Below are 6 crystals that contain silicon with their degrees of spin polarisation near the Fermi level. The values come from calculations with WC, run in Quantum ESPRESSO. The crystal structures used here were relaxed beforehand with PBEsol. The mean atomic mass needs no calculation. The formula alone fixes it.

```
crystal,structure,mean atomic mass (u),degree of spin polarisation (%)
HfCoIrSi2,Cmme,97.16,4
CoRu3Si2Ge2,Pm,70.45,8
CoRu3Si3Ge,Pm,64.88,0
InFe2Co4Si,R-3m,61.29,29
Co5Si3Ge2,P2/m,52.42,10
Co3Si2,P-6m2,46.59,29
```

Where the degree of spin polarisation near the Fermi level is higher, the mean atomic mass is mostly lower. One exception is HfCoIrSi2 against CoRu3Si3Ge. HfCoIrSi2 has the higher degree of spin polarisation near the Fermi level (4 % against 0 %), but its mean atomic mass is higher: 97.16 u against 64.88 u. Crystals that contain germanium, 3 of them, have a mean degree of spin polarisation near the Fermi level of 6 %. The remaining ones have a mean of 21 %.